Films that contain thorium: calculated density of states near the Fermi level and mean nearest-neighbour distance

In a series of unnamed-code calculations with PBEsol, the density of states near the Fermi level and mean nearest-neighbour distance were determined for 8 films that contain thorium, and the table summarizes the outcome.

```
crystal          crystal structure                     film  DOS within 0.2 eV of the Fermi level (states/eV per atom)  mean nearest-neighbour distance (Å)
ThBaTe4(110)                  C2/m                   17.1 Å                                                       0.29                               3.0920
Th3Hf2N5(001)                    –  13 Å, Hf at the surface                                                       0.43                               2.2875
Th3Sc2Ge10(001)                  –  10 Å, Sc at the surface                                                       0.52                               2.6859
ThCoSi3(100)                  I4mm                    6.2 Å                                                       0.59                               2.3858
Th2In3Pb3(111)                   –  11 Å, In at the surface                                                       0.75                               3.2592
Th2CoRu(001)                     –   8 Å, Ru at the surface                                                       0.86                               2.6453
ThRh2Si2(100)               I4/mmm                    4.1 Å                                                       0.89                               2.4428
Th4ZnAg(101)                     –   9 Å, Zn at the surface                                                       1.39                               3.0126
```

Comparing the mean nearest-neighbour distance with the density of states near the Fermi level, we find no consistent pattern in these data. The mean nearest-neighbour distance of Th2In3Pb3(111), 3.2592 Å, is the largest in the set, whereas that of Th3Hf2N5(001), 2.2875 Å, is the smallest.